**Crystals that contain hafnium: formation energy, volume per atom and density of states near the Fermi level**

This brief collects calculated values of formation energy, volume per atom and density of states near the Fermi level for 17 crystals that contain hafnium. All calculations were done with PBEsol in VASP.

| crystal | structure | formation energy (eV/atom) | volume per atom (Å³) | DOS within 0.2 eV of the Fermi level (states/eV per atom) |
|---|---|---|---|---|
| SrHf7 | Pmm2 | 0.25 | 22.95 | 0.9 |
| Zr3Hf2Al | R32 | -0.13 | 21.04 | 0.9 |
| HfGaAs2F | P-6m2 | -0.87 | 20.21 | 0.1 |
| Hf2Ir | I4/mcm | -0.71 | 19.28 | 0.9 |
| HfNbSi | Ima2 | -0.73 | 16.95 | 0.6 |
| LaHfN2 | P4/mmm | -1.37 | 14.57 | 0.3 |
| HfVIr6 | Fm-3m | -0.63 | 14.38 | 0.5 |
| Zr2Hf2AsC3 | R-3m | -1.00 | 14.11 | 0.2 |
| HfNiSi2 | P4/mmm | -0.52 | 13.88 | 0.5 |
| HfTi2C2 | P6_3/mmc | -0.76 | 13.14 | 0.4 |
| Hf3Ti3N4 | R32 | -1.60 | 12.25 | 0.4 |
| Hf5NO4 | R-3m | -2.22 | 11.46 | 0.4 |
| HfTaWN3 | P3m1 | -1.01 | 10.57 | 0.4 |
| HfMo2N3 | Immm | -0.89 | 10.56 | 0.5 |
| HfTiO2 | R-3m | -2.36 | 10.46 | 0.6 |
| Hf2TiVN4 | Cmmm | -1.73 | 10.31 | 0.4 |
| Hf2Si3N5 | I4/mmm | -0.76 | 10.15 | 0.2 |

At 0.25 eV/atom, the formation energy of SrHf7 is the highest in the set. At the other end is HfTiO2, with -2.36 eV/atom. Crystals with a higher formation energy tend to have a larger volume per atom as well. One exception is HfNiSi2. Its formation energy of -0.52 eV/atom is higher than the -0.87 eV/atom of HfGaAs2F, but its volume per atom, 13.88 Å³, is smaller than that of HfGaAs2F, 20.21 Å³. Of the crystals listed, 4 contain titanium. Their mean formation energy is -1.61 eV/atom, compared with -0.81 eV/atom for the others.